Computed values of density, Debye temperature and mean nearest-neighbour distance for crystals that contain nickel

The following table gives the calculated density, Debye temperature and mean nearest-neighbour distance of 12 crystals that contain nickel. The calculations were carried out with EAM in LAMMPS 22 Jul 2025. The mean atomic mass given in the table is not a result of the calculations but follows directly from the formula.

```
crystal      structure  density (g/cm³)  elastic Debye temperature (K)  mean atomic mass (u)  mean nearest-neighbour distance (Å)
FeNi2Pt2          Imm2             15.1                         258.42                112.68                                 2.48
Fe2NiPt         P4/mmm             12.9                         266.46                 91.37                                 2.53
FeNiPdPt          P2/m             13.4                         285.55                104.01                                 2.60
NiPd             Fd-3m             10.4                         307.59                 82.56                                 2.65
Fe2NiPd5        I4/mmm             10.7                         320.82                 87.81                                 2.68
Fe2CoNi2Pd3       Amm2              9.8                         322.08                 75.91                                 2.60
Ni2Pd             Immm             10.0                         326.21                 74.60                                 2.56
FeNi2Pd           Pmm2              9.5                         335.26                 69.91                                 2.53
Fe2Co3Ni2Pd       Pmm2              9.0                         350.68                 64.04                                 2.51
CoNiCu2           R-3m              8.9                         407.66                 61.18                                 2.52
CoNi2Cu           Cmmm              8.9                         433.60                 59.97                                 2.50
Co3Ni5            P2/m              8.9                         441.01                 58.78                                 2.49
```

- The Debye temperature ranges from 258.42 K for FeNi2Pt2 to 441.01 K for Co3Ni5.
- As a rule, though not without exceptions, the crystals with the higher Debye temperatures are those with the lower mean atomic masses.
- Comparison of FeNiPdPt with Fe2NiPt shows a departure from this pattern. The Debye temperature of FeNiPdPt is higher (285.55 K compared with 266.46 K), whereas its mean atomic mass is higher (104.01 u compared with 91.37 u).
- When the 5 crystals that contain cobalt are taken separately, their Debye temperatures average 391.01 K. The other crystals average 300.04 K.